## Density of states at the Fermi level and net spin moment per atom of crystals that contain tungsten: calculated values

Using GPAW with PBE, I calculated the density of states at the Fermi level and net spin moment per atom of 6 crystals that contain tungsten, and these are the values. The mean atomic mass is not a calculated result but follows from the formula.

| crystal | mean atomic mass (u) | DOS at the Fermi level (states/eV per atom) | net moment per atom (μB) |
|---|---|---|---|
| VWO5 (I4mm) | 45 | 0.327 | 0.04 |
| VWO4 (Cmmm) | 50 | 0.456 | 0.35 |
| MnW (Cmmm) | 119 | 0.822 | 0.66 |
| VWS4 (Cmmm) | 61 | 0.845 | 0.08 |
| VWSb2 (P-3m1) | 120 | 0.850 | 0.22 |
| VWSe4 (Cmmm) | 92 | 0.915 | 0.11 |

As a tendency, I see a higher density of states at the Fermi level in the crystals whose mean atomic mass is higher. Compared with VWS4, MnW has a higher mean atomic mass (119 u against 61 u) and still a density of states at the Fermi level that is lower (0.822 states/eV per atom against 0.845 states/eV per atom). At the top of the range in density of states at the Fermi level is VWSe4 with 0.915 states/eV per atom, at the bottom VWO5 with 0.327 states/eV per atom. I see a steady rise in the density of states at the Fermi level along VWO4 0.456 states/eV per atom, VWS4 0.845 states/eV per atom, VWSe4 0.915 states/eV per atom, a series in which one element moves down its group.